### The energy above the bulk, mean nearest-neighbour distance and layer spacing of sheets that contain tin

This table contains the energy above the bulk, mean nearest-neighbour distance and layer spacing of 17 sheets that contain tin. All values were obtained from calculations with MACE-MPA-0+D3(BJ) in MACE 0.3.16.

```
crystal         form  energy above the bulk (J/m²)  mean nearest-neighbour distance (Å)  layer spacing (Å)
GeSnS4      3 layers                          0.35                                 2.27              5.398
Sn2SeS3     3 layers                          0.36                                 2.60              5.750
HfSn2Se6    2 layers                          0.38                                 2.69              5.966
SiSn3S8     2 layers                          0.34                                 2.43              5.586
GeSnSe4     2 layers                          0.40                                 2.61              5.871
Pt2SnSe3S3  2 layers                          0.57                                 2.45              5.584
Sn2Se3S     2 layers                          0.38                                 2.66              5.989
GeSnBi4Se8  2 layers                          0.36                                 2.83             13.075
Sn4Se3S5    2 layers                          0.37                                 2.61              5.799
FeSn2C6N6   2 layers                          1.10                                 1.36              5.728
SnSe2       3 layers                          0.39                                 2.72              6.106
ZnSnTe2     2 layers                          0.38                                 2.70              8.071
Sn4SeS7     2 layers                          0.35                                 2.59              5.614
ZnSnSe2     2 layers                          0.41                                 2.55              7.831
Sn3PbO4     2 layers                          0.64                                 2.24              4.947
ZrSn3S8     2 layers                          0.38                                 2.57              5.577
BaSnF4      2 layers                          0.31                                 2.35             10.586
```

The energy above the bulk ranges from 0.31 J/m² for BaSnF4 to 1.10 J/m² for FeSn2C6N6. There is no evident relation in this table between the layer spacing of a crystal and its energy above the bulk. A similar layer spacing, 5.799 Å for Sn4Se3S5 and 5.728 Å for FeSn2C6N6, does not imply a similar energy above the bulk: the values are 0.37 J/m² and 1.10 J/m².